**Table of minimum direct gap, ionisation energy and electron affinity: films that contain gallium**

Below are minimum direct gap, ionisation energy and electron affinity of 13 films that contain gallium, all computed with PBE0@PBE in GPAW. The structures used here were relaxed with PBEsol in advance.

| crystal | crystal structure | film | minimum direct gap (eV) | ionisation energy (eV) | electron affinity (eV) |
|---|---|---|---|---|---|
| GaInN2(010) | Pmc2_1 | 5.8 Å | 2.507 | 6.360 | 3.9 |
| Ga5InAs6(010) | Cm | 6.1 Å | 1.851 | 5.708 | 4.3 |
| GaAl3N4(11-20) | P3m1 | 7.8 Å | 4.394 | 6.931 | 2.5 |
| GaP(110) | – | 10 Å, P at the surface | 3.026 | 6.088 | 3.9 |
| Al2GaBSb2As2(010) | Cm | 10.0 Å | 2.072 | 5.731 | 3.8 |
| Ga2AsP(11-20) | P3m1 | 7.8 Å | 3.122 | 6.077 | 3.2 |
| GaAlN2(11-20) | P3m1 | 6.3 Å | 4.259 | 7.119 | 2.9 |
| Ga2O3(0001) | R-3c | 4.5 Å | 4.918 | 7.812 | 2.9 |
| GaPO4(100) | I-4 | 4.9 Å | 5.722 | 9.961 | 4.3 |
| GaIn2AsP2(010) | Imm2 | 8.2 Å | 2.386 | 5.748 | 3.4 |
| GaInTeS(100) | Pmn2_1 | 8.2 Å | 1.767 | 6.132 | 4.5 |
| GaN(110) | zinc blende | 6.4 Å | 3.599 | 7.060 | 3.5 |
| AlGaInN3(100) | P2_1 | 9.8 Å | 3.203 | 6.661 | 3.5 |

By and large, the crystals with the higher ionisation energy are also those with the larger minimum direct gap. Against this tendency, the ionisation energy of GaInTeS(100) exceeds that of GaIn2AsP2(010) (6.132 eV against 5.748 eV), while its minimum direct gap is smaller: 1.767 eV against 2.386 eV.

For the 4 crystals that contain arsenic, the mean ionisation energy comes to 5.816 eV. The remaining crystals give 7.125 eV. Ionisation energy ranges from 5.708 eV for Ga5InAs6(010) to 9.961 eV for GaPO4(100).